The table lists shear modulus, density, formation energy and Debye temperature for 12 crystals of four elements, calculated with PET-OMat-S in UPET.

```
crystal       structure  shear modulus (GPa)  density (g/cm³)  formation energy (eV/atom)  elastic Debye temperature (K)
Ag2HgSiTe4        I-42m                 13.7             6.09                      -0.115                            157
GaIn3Hg2Se8          C2                 14.2             5.74                      -0.471                            168
GaAgHg2Se4        I-42m                 15.6             6.57                      -0.322                            169
Y2MgNiAu           Cmmm                 24.5             6.88                      -0.591                            225
CuAgAs2S2        Pmn2_1                 17.6             4.90                      -0.116                            228
CdCu2SiS4          Ama2                 14.6             4.00                      -0.379                            234
Sr4H4BrCl3         I4mm                 22.2             3.63                      -1.610                            298
TaCoRuMo           Pmmm                 71.5            12.51                      -0.054                            329
TiTaCoRu           Pmmm                 71.8            10.94                      -0.388                            349
Ti4Nb4Si5Ge3         Pm                 53.3             5.97                      -0.396                            395
TiTa5C2N4            Cm                163.5            12.29                      -0.942                            533
Ta3Nb3C2N4           C2                157.2            10.53                      -0.845                            561
```

Debye temperature ranges from 157 K for Ag2HgSiTe4 to 561 K for Ta3Nb3C2N4. The data show a tendency for a higher shear modulus to go with a higher Debye temperature. The tendency does not hold for Y2MgNiAu compared with CdCu2SiS4. Although the shear modulus of Y2MgNiAu is higher (24.5 GPa against 14.6 GPa), its Debye temperature, 225 K, is lower than the 234 K of CdCu2SiS4. Of the crystals in the table, 4 contain tantalum. Their mean Debye temperature is 443 K, compared with 234 K for the others.